The net spin moment per atom and degree of spin polarisation near the Fermi level in the following table were computed in GPAW 26.7.0 with PBEsol, for 8 crystals of space group Cmmm that contain oxygen. The mean atomic mass is listed for reference. It was not computed. It is fixed by the formula.

```
crystal,net moment per atom (μB),degree of spin polarisation (%),mean atomic mass (u)
VWO4,0.27,16.50,49.8
MnWO4,0.70,32.38,50.5
TiRuO4,0.17,35.98,35.5
Fe2GeO,1.24,37.35,50.1
MnMoO4,0.40,40.40,35.8
MnCrO4,0.15,66.65,28.5
TaVO4,0.32,88.72,49.3
CrPbO4,0.33,98.01,53.9
```

Now compare mean atomic mass and net spin moment per atom. Crystals with a higher mean atomic mass mostly have a larger net spin moment per atom as well. This is a tendency, not a strict rule. Not every pair follows the trend. For VWO4 the mean atomic mass is 49.8 u and the net spin moment per atom is 0.27 μB. For MnMoO4 they are 35.8 u and 0.40 μB. So VWO4 has the higher mean atomic mass, but its net spin moment per atom is smaller.